Crystals that contain tellurium: formation energy, density and effective electron mass

Listed here are 10 crystals that contain tellurium with their formation energy, density and effective electron mass, all calculated at the HSE06 level using VASP.

| crystal | structure | formation energy (eV/atom) | density (g/cm³) | electron mass (mₑ) |
|---|---|---|---|---|
| Li2Ga2TeSe3 | C2 | -0.967 | 4.318 | 0.258 |
| Ga2TeSeS | Cc | -0.653 | 4.522 | 0.398 |
| Sr2CaTe3 | P-3m1 | -1.907 | 4.622 | 0.341 |
| Sn4TeSeS6 | R3m | -0.350 | 4.787 | 0.382 |
| Ga2Cu2TeS3 | C2 | -0.609 | 4.873 | 0.175 |
| GeTe2 | P4_12_12 | 0.005 | 5.156 | 0.541 |
| KLiHgTe2 | I-4m2 | -0.858 | 5.298 | 0.140 |
| AlCd2AgTe4 | I-42m | -0.543 | 5.462 | 0.120 |
| ZnTe | P6_422 | -0.450 | 6.149 | 0.090 |
| MgHg2Te3 | P3m1 | -0.524 | 6.425 | 0.048 |

GeTe2 has the largest effective electron mass in the table (0.541 mₑ), and MgHg2Te3 the smallest effective electron mass (0.048 mₑ). The effective electron mass generally runs against the density: where one is higher, the other is usually smaller. One exception is GeTe2, whose density of 5.156 g/cm³ is higher than the 4.318 g/cm³ of Li2Ga2TeSe3, whilst its effective electron mass, 0.541 mₑ, is larger than 0.258 mₑ.